The following values are calculated, not measured: Fermi velocity and density of states near the Fermi level for 11 crystals that contain lithium, obtained with WC in FLEUR. The crystal structures had been relaxed with PBE before these calculations.

\begin{tabular}{lrrr}
\hline
crystal & structure & mean Fermi velocity (×10⁵ m/s) & DOS within 0.2 eV of the Fermi level (states/eV per atom) \\
\hline
LiTlRu2 & I4/mmm & 3.68 & 1.33 \\
Li2LaCd & Heusler & 2.62 & 1.16 \\
LiCrRu2 & Heusler & 3.46 & 0.82 \\
LiNiO2 & R-3m & 1.59 & 0.61 \\
LiZn2Ru & Heusler & 5.00 & 0.47 \\
NaLi2Pb & Heusler & 6.34 & 0.44 \\
LiMg & CsCl type & 9.22 & 0.41 \\
Li2CdPb & Heusler & 10.45 & 0.34 \\
LiHg & CsCl type & 11.63 & 0.31 \\
Li2MgPb & Heusler & 8.38 & 0.26 \\
LiAu & CsCl type & 10.95 & 0.24 \\
\hline
\end{tabular}

- There is a general tendency for the Fermi velocity to be lower in crystals whose density of states near the Fermi level is higher, with some departures.
- This does not hold for LiTlRu2 and LiNiO2. Although the density of states near the Fermi level of LiTlRu2 is higher (1.33 states/eV per atom compared with 0.61 states/eV per atom), its Fermi velocity is higher (3.68 ×10⁵ m/s compared with 1.59 ×10⁵ m/s).
- Li2CdPb and Li2MgPb do not follow the tendency either. For Li2CdPb the density of states near the Fermi level is higher (0.34 states/eV per atom, as opposed to 0.26 states/eV per atom for Li2MgPb), whereas its Fermi velocity is higher, 10.45 ×10⁵ m/s compared with 8.38 ×10⁵ m/s.
- Of the crystals listed, LiTlRu2 has the highest density of states near the Fermi level, at 1.33 states/eV per atom, while LiAu has the lowest, at 0.24 states/eV per atom.
- Of the crystals listed, 3 contain ruthenium. Their mean density of states near the Fermi level is 0.87 states/eV per atom, while the others have a mean of 0.47 states/eV per atom.